# Point defects in crystals that contain germanium: defect formation energy and outward shift of the neighbours

Calculations with LDA in GPAW gave defect formation energy and outward shift of the neighbours for 10 point defects in crystals that contain germanium. The results are listed below.

```
crystal    crystal structure                                                                        defect  defect formation energy (eV)  mean outward shift of neighbours (Å)
SiGe3                   R-3m   Ge-on-Si antisite, +1% biaxial strain in the (0001) plane, cell of 32 atoms                           0.1                                  0.03
GeO2                  P3_221                                                   O vacancy, cell of 26 atoms                           0.6                                 -0.26
Si5GeN8                   Pm                                    Si vacancy (site 3 of 5), cell of 27 atoms                          11.2                                  0.37
Zr2Ge2SeS               P4mm                                                  Se vacancy, cell of 23 atoms                           3.5                                 -0.01
Si5Ge3                    Cm                          Ge vacancy (next to 1 Ge and 3 Si), cell of 31 atoms                           2.9                                 -0.27
Ge3Sn                   P3m1                             Ge-on-Sn antisite (site 1 of 2), cell of 32 atoms                          -0.3                                 -0.12
V3Ge                   Pm-3n                                                  Ge vacancy, cell of 31 atoms                           3.4                                 -0.01
SiGe2Sn                P-4m2                                                  Si vacancy, cell of 31 atoms                           2.2                                 -0.41
Si2Ge5C                 P3m1  Ge-on-C antisite, −0.5% biaxial strain in the (0001) plane, cell of 32 atoms                          -2.3                                  0.34
Si2GeC                   R3m                              Ge-on-C antisite (site 1 of 2), cell of 32 atoms                           0.6                                  0.29
```

The Si vacancy in Si5GeN8 has the largest outward shift of the neighbours in the table, 0.37 Å. The smallest outward shift of the neighbours belongs to the Si vacancy in SiGe2Sn, with -0.41 Å. No clear link between the outward shift of the neighbours and the defect formation energy appears here.